The table below lists the mean nearest-neighbour distance, formation energy and minimum direct gap of 16 crystals that contain silicon, as calculated with PBEsol in the unnamed plane-wave code.

| crystal | structure | mean nearest-neighbour distance (Å) | formation energy (eV/atom) | minimum direct gap (eV) |
|---|---|---|---|---|
| Si5Ge6Pb | C2 | 2.42 | 0.091 | 0.474 |
| Si4Sn | C2 | 2.40 | 0.071 | 0.992 |
| CdAg2SiS4 | I-42m | 2.28 | −0.466 | 1.027 |
| MgCdSi2P4 | I-4 | 2.32 | −0.317 | 1.326 |
| Li2HgSiSe4 | I-42m | 2.39 | −0.713 | 1.373 |
| ZrSiGe2O8 | Cmm2 | 1.85 | −2.315 | 2.226 |
| WSiO5 | Pm | 1.73 | −2.228 | 2.704 |
| LiGaSiSe4 | I-4 | 2.34 | −0.685 | 2.715 |
| Hf2SiSnO8 | Cmm2 | 1.92 | −2.783 | 2.888 |
| HfSiGe2O8 | P3m1 | 1.70 | −2.286 | 3.215 |
| MgSiO3 | Imm2 | 1.81 | −2.690 | 4.567 |
| HfSi3O8 | P3m1 | 1.64 | −2.891 | 4.609 |
| Si2GeO6 | C222 | 1.63 | −2.422 | 4.637 |
| Si2N2O | Cmc2_1 | 1.67 | −1.732 | 4.939 |
| ZrSiO4 | I4_1/amd | 1.71 | −3.226 | 4.949 |
| SiO2 | P6_3/mmc | 1.61 | −2.840 | 5.484 |

In general, the higher the formation energy, the smaller the minimum direct gap, with some exceptions. The comparison of Si2N2O with Hf2SiSnO8 runs against this tendency. Although the formation energy of Si2N2O is higher, at −1.732 eV/atom compared with −2.783 eV/atom, its minimum direct gap of 4.939 eV is larger than the 2.888 eV of Hf2SiSnO8.